Below are the minimum optical phonon frequency and elastic constant C13 of 11 crystals of space group R3m. All values come from PET-OMat-S calculations run in UPET.

```
crystal     min. optical phonon at Γ (cm⁻¹)  C13 (GPa)
MgZnIN                                   39      17.22
AlGa4Sb3P2                               36      25.00
Ga4SbAs2P3                               12      33.14
Mg2ZnNiSn2                               69      37.65
Al2Ga2PdGe                               48      47.79
Si11GeC2                                 57      51.71
Fe2CoNi                                  57      65.06
Ti2Cu2Ag                                 50      84.88
MnCo2Pd2                                 59      94.09
HfTaSiC                                 112     136.80
TaWSiC                                  127     203.70
```

At 127 cm⁻¹, the minimum optical phonon frequency of TaWSiC is the highest in the table. The lowest is that of Ga4SbAs2P3, at 12 cm⁻¹. Where the elastic constant C13 is higher, the minimum optical phonon frequency is mostly higher too. The tendency does not hold for Ti2Cu2Ag and Mg2ZnNiSn2. Although the elastic constant C13 of Ti2Cu2Ag, 84.88 GPa, is higher than that of Mg2ZnNiSn2, 37.65 GPa, its minimum optical phonon frequency of 50 cm⁻¹ is lower than the 69 cm⁻¹ of Mg2ZnNiSn2. The 3 crystals that contain silicon have a mean minimum optical phonon frequency of 99 cm⁻¹, the others one of 46 cm⁻¹.